**Results for crystals of two elements: band gaps**

This table holds calculated band gaps for 6 crystals of two elements. The method was PBEsol+D3(BJ), run in PySCF. The crystal structures were relaxed beforehand with LDA. The mean atomic mass comes from the formula alone. No calculation is needed for it.

```
crystal    structure  mean atomic mass (u)  band gap (eV)
CdTe     zinc blende                120.00            0.7
AlSb        wurtzite                 74.37            1.0
CdS      zinc blende                 72.23            1.0
ZnO         wurtzite                 40.69            0.7
AlP         wurtzite                 28.98            1.8
AlN         wurtzite                 20.49            4.4
```

Crystals with a larger band gap mostly have a lower mean atomic mass. Check AlSb and ZnO for yourself. AlSb has the larger band gap (1.0 eV, against 0.7 eV for ZnO), yet its mean atomic mass (74.37 u) is higher than that of ZnO (40.69 u). Of the crystals listed, 3 contain aluminium. Their band gap averages 2.4 eV, against 0.8 eV for the others. PBEsol+D3(BJ) usually gives band gaps below the measured values.